## Mean nearest-neighbour distance and formation energy of crystals that contain niobium

For 9 crystals that contain niobium, we calculated the mean nearest-neighbour distance and formation energy with PBEsol, using VASP. The results are collected in the table below. Keep in mind that the mean atomic mass comes from the formula alone, not from the calculations.

```
crystal,structure,mean nearest-neighbour distance (Å),mean atomic mass (u),formation energy (eV/atom)
SrNb2PbO6,P4/mmm,2.174,58,-2.540
Nb3Al7Ni2,Fmmm,2.657,49,-0.222
TaNbO4,P-42_1m,2.010,56,-2.675
Ta3Nb3As2P4,Cm,2.524,91,-0.933
HfNbN2,Cm,2.196,75,-1.620
HfNb3O8,Immm,2.031,49,-2.844
NbAl2Ni,I4/mmm,2.646,51,-0.165
TaNb2VSe10,Pm,2.396,86,-0.338
NbVO4,Pmn2_1,1.924,35,-2.600
```

At the top of the range in mean nearest-neighbour distance sits Nb3Al7Ni2 with 2.657 Å, and at the bottom NbVO4 with 1.924 Å. In most cases, the crystal with the higher formation energy also has the larger mean nearest-neighbour distance. Against the tendency, the mean nearest-neighbour distance of NbVO4 is smaller than that of HfNb3O8 (1.924 Å against 2.031 Å), even though NbVO4 has the higher formation energy (-2.600 eV/atom against -2.844 eV/atom).

Not every crystal here is known to be makeable. Calculations of this kind cannot show that, and some of these crystals exist only on paper.